Values for band gap and effective electron mass of 6 crystals that contain hafnium come from PBE calculations run in VASP 6.6.1.

<table>
<tr><th>crystal</th><th>structure</th><th>band gap (eV)</th><th>electron mass (mₑ)</th></tr>
<tr><td>HfSiGe4N8</td><td>C2/m</td><td>0.89</td><td>0.186</td></tr>
<tr><td>RbHf2AlO6</td><td>P4/mmm</td><td>2.40</td><td>0.481</td></tr>
<tr><td>Ba3Hf2SnO9</td><td>P4/mmm</td><td>2.32</td><td>0.423</td></tr>
<tr><td>Zr3HfO8</td><td>C222</td><td>3.99</td><td>0.646</td></tr>
<tr><td>Ba3Zr2HfO9</td><td>P4/mmm</td><td>3.18</td><td>0.507</td></tr>
<tr><td>HfSi4GeN8</td><td>I-4</td><td>2.37</td><td>0.472</td></tr>
</table>

Sorted by the band gap, the crystals come out in exactly the same order as sorted by the effective electron mass, with no exceptions. Zr3HfO8 has the largest band gap (3.99 eV), HfSiGe4N8 the smallest (0.89 eV). These results say nothing about whether each crystal can be synthesised, and a few of them exist only on paper.